## Computed Poisson's ratio, elastic constant C13 and bulk modulus for crystals that contain silicon

All Poisson's ratio, elastic constant C13 and bulk modulus values for the 13 crystals that contain silicon below were calculated in LAMMPS at the rigid-ion Morse level.

```
crystal    structure  Poisson's ratio  C13 (GPa)  bulk modulus (GPa)
CaLi2SiO4     P3_121             0.34      78.41                  97
TiSiO4           I-4             0.36      96.61                 109
Zn4SiGeO8       P3m1             0.36      66.01                 115
Zn2SiSnO6        R-3             0.34      45.81                 122
Zn4SiGeO8        I-4             0.36     132.61                 137
MgZn2SiO5     P4/nmm             0.29     123.29                 153
Mg2ZrSiO6         R3             0.30      74.27                 158
SiGeSn2O8      I-4m2             0.34     128.00                 208
TiSi2SnO8      I-4m2             0.33     144.46                 217
ZrSi2SnO8      I-4m2             0.31     133.41                 235
Zr2SiGeO8      I-4m2             0.32     135.26                 244
SiGeO4         I-4m2             0.31     201.51                 252
TiSiO4       P-42_1m             0.27     186.17                 259
```

The elastic constant C13 is highest for SiGeO4, at 201.51 GPa, and lowest for Zn2SiSnO6, at 45.81 GPa. The bulk modulus and the elastic constant C13 tend to rise together: where the bulk modulus is higher, the elastic constant C13 is mostly higher too.

Zn2SiSnO6 and CaLi2SiO4 go against this: Zn2SiSnO6 has the higher bulk modulus of the two (122 GPa against 97 GPa), yet its elastic constant C13 is lower (45.81 GPa against 78.41 GPa). A further exception concerns Mg2ZrSiO6 and TiSiO4 (I-4): Mg2ZrSiO6 has the higher bulk modulus of the two, 158 GPa against 109 GPa, yet its elastic constant C13 is lower than that of TiSiO4 (I-4), with 74.27 GPa compared with 96.61 GPa.